The calculations used PET-OMat-S as implemented in UPET. They were carried out for 8 films that contain iridium. The table gives the resulting surface energy and mean nearest-neighbour distance.

```json
[
  {"crystal": "RhIr3(010)", "crystal structure": "C2/m", "film": "6.8 Å", "surface energy (J/m²)": 2.652, "mean nearest-neighbour distance (Å)": 2.605},
  {"crystal": "NbIrSi(001)", "crystal structure": "Pnma", "film": "14.5 Å", "surface energy (J/m²)": 2.635, "mean nearest-neighbour distance (Å)": 2.498},
  {"crystal": "LiIr3(100)", "crystal structure": "Imm2", "film": "8.0 Å", "surface energy (J/m²)": 2.471, "mean nearest-neighbour distance (Å)": 2.567},
  {"crystal": "Ni3Ir(11-20)", "crystal structure": "R-3m", "film": "5.2 Å", "surface energy (J/m²)": 2.432, "mean nearest-neighbour distance (Å)": 2.401},
  {"crystal": "IrO2(001)", "crystal structure": "rutile", "film": "8.0 Å", "surface energy (J/m²)": 2.287, "mean nearest-neighbour distance (Å)": 1.935},
  {"crystal": "ZnIr2B2(101)", "crystal structure": "I4/mmm", "film": "8.7 Å", "surface energy (J/m²)": 1.851, "mean nearest-neighbour distance (Å)": 2.183},
  {"crystal": "NiIrGe(001)", "crystal structure": "P4/nmm", "film": "18.3 Å", "surface energy (J/m²)": 1.558, "mean nearest-neighbour distance (Å)": 2.443},
  {"crystal": "IrSn(10-10)", "crystal structure": "NiAs type", "film": "3.5 Å", "surface energy (J/m²)": 1.229, "mean nearest-neighbour distance (Å)": 2.630}
]
```

In this table, the mean nearest-neighbour distance does not follow the surface energy in any clear way. The surface energy ranges from 1.229 J/m² for IrSn(10-10) to 2.652 J/m² for RhIr3(010).